The table below lists the formation energy, effective hole mass and density of 8 crystals that contain selenium. All values were calculated with PBE+D3(BJ) in GPAW 26.7.0.

| crystal | formation energy (eV/atom) | hole mass (mₑ) | density (g/cm³) |
|---|---|---|---|
| ZrHfSe2S2 (Cm) | -1.5200 | 0.30 | 5.929 |
| HfSeS (Cm) | -1.5164 | 0.36 | 6.979 |
| WMoSe4 (P-3m1) | -0.6229 | 0.94 | 8.351 |
| Mo4Te2Se5S (Pm) | -0.6047 | 1.15 | 7.244 |
| Ga8Se7S (P3m1) | -0.5818 | 0.23 | 4.904 |
| GaIn3Se4 (Cm) | -0.4941 | 0.12 | 5.431 |
| In8Te2Se3S3 (Pm) | -0.4637 | 0.17 | 5.296 |
| Ga3In3Te2Se4 (Cm) | -0.4352 | 0.13 | 5.438 |

In general, the formation energy falls as the effective hole mass rises, though not in every case. The tendency does not hold for Mo4Te2Se5S and ZrHfSe2S2. Of the two, Mo4Te2Se5S has the larger effective hole mass, at 1.15 mₑ compared with 0.30 mₑ. Its formation energy, however, is higher: -0.6047 eV/atom compared with -1.5200 eV/atom.

The formation energy ranges from -1.5200 eV/atom for ZrHfSe2S2 to -0.4352 eV/atom for Ga3In3Te2Se4. A mean formation energy of -0.4643 eV/atom is found for the 3 crystals that contain indium. The rest of the table gives a mean of -0.9692 eV/atom.